In this exercise we look at 14 crystals that contain chlorine. Their minimum direct gaps were calculated with r2SCAN, using GPAW 26.7.0, and are listed in the table. Structures were not relaxed with the method used here but earlier, with PBE. Only the formula is needed for the mean atomic mass, so it does not depend on the calculations.

```
crystal                mean atomic mass (u)  minimum direct gap (eV)
ScBe2N2Cl (P-6m2)                     21.07                     1.51
YH2Cl (P6/mmm)                        31.59                     1.61
CaCl2 (Pnnm)                          36.99                     5.93
Na3VAs2Cl2 (Fmm2)                     42.58                     0.77
Li2ICl (R-3m)                         44.06                     4.06
CsRbMg2Cl6 (P-6m2)                    47.97                     5.78
TlClO4 (F-43m)                        50.64                     5.09
LuH2Cl (P6/mmm)                       53.11                     1.43
Cs2NaYCl6 (Fm-3m)                     59.04                     5.64
GaCuAsCl (Cc)                         60.91                     0.61
GaCuAsCl (I2_12_12_1)                 60.91                     0.64
Cs2NaLaCl6 (Fm-3m)                    64.04                     5.38
Cs2PtI3Cl3 (R3m)                     105.33                     1.44
CsTlBrCl (P4mm)                      113.16                     3.33
```

For these crystals, the minimum direct gap does not follow the mean atomic mass in any clear way. A mean minimum direct gap of 0.67 eV is found for the 3 crystals that contain arsenic, and one of 3.75 eV for the others. At the top of the range of minimum direct gap is CaCl2 with 5.93 eV. At the bottom is GaCuAsCl (Cc) with 0.61 eV.